The mean nearest-neighbour distance and density shown below were not measured but calculated, with MEAM in LAMMPS, for 13 crystals that contain copper. The mean atomic mass in the table is not a result of the calculations. It follows directly from the chemical formula.

```
crystal   structure  mean atomic mass (u)  mean nearest-neighbour distance (Å)  density (g/cm³)
Co2Cu        I4/mcm                    60                                2.370             7.99
Co3Cu    Cu3Au type                    60                                2.525             8.76
Cu2Pt         P-3m1                   107                                2.589            13.46
Cu2Pt          Immm                   107                                2.611            13.73
CoCu5          P2/m                    63                                2.540             8.86
ZrCu      CsCl type                    77                                2.822             7.43
Co2Cu          C2/m                    60                                2.501             8.75
Co5Cu         P-6m2                    60                                2.495             8.83
CuAg           R-3m                    86                                2.684             9.68
CuPt3    Cu3Au type                   162                                2.729            18.74
NiCu           Pmmn                    61                                2.509             8.93
NiCu3    Cu3Au type                    62                                2.539             8.94
CuPd3          Cmmm                    96                                2.682            11.48
```

The mean nearest-neighbour distance and the mean atomic mass generally go up together here: where the mean nearest-neighbour distance is larger, the mean atomic mass is usually higher too. The comparison of ZrCu with Cu2Pt (P-3m1) goes against the trend. Although ZrCu has the larger mean nearest-neighbour distance of the two, 2.822 Å rather than 2.589 Å, its mean atomic mass is lower: 77 u against 107 u. If we sort the table by mean nearest-neighbour distance, ZrCu comes out on top with 2.822 Å, and Co2Cu (I4/mcm) sits at the bottom with 2.370 Å.